### Band gap on the k-point mesh and lattice parameter a across crystals of space group P4_2/mbc that contain oxygen

This table covers 8 crystals of space group P4_2/mbc that contain oxygen. It shows band gap on the k-point mesh and lattice parameter a. These were computed with PBE+U, using VASP. A gap below 0.1 eV counts as zero. The mean atomic mass is not a calculated result. It follows from the formula.

| crystal | gap on the k-point mesh (eV) | a (Å) | mean atomic mass (u) |
|---|---|---|---|
| NiAs2O4 | 2.78 | 8.35 | 38.93 |
| NiSb2O4 | 2.33 | 8.50 | 52.32 |
| NiBi2O4 | 1.98 | 8.51 | 77.24 |
| CoP2O4 | 1.87 | 8.34 | 26.41 |
| MnSb2O4 | 1.79 | 8.88 | 51.78 |
| CoBi2O4 | 1.61 | 8.53 | 77.27 |
| VPb2O4 | 1.47 | 8.68 | 75.62 |
| VGe2O4 | 0.71 | 8.17 | 37.17 |

MnSb2O4 has the largest lattice parameter a, at 8.88 Å. VGe2O4 has the smallest, at 8.17 Å. Compare mean atomic mass and lattice parameter a. In most cases, the crystal with the higher mean atomic mass also has the larger lattice parameter a. NiBi2O4 and MnSb2O4 are one exception. The mean atomic mass of NiBi2O4 is higher (77.24 u against 51.78 u). But its lattice parameter a is smaller (8.51 Å against 8.88 Å). Consider NiAs2O4 8.35 Å, NiSb2O4 8.50 Å, NiBi2O4 8.51 Å. Here the lattice parameter a increases with each step down the group.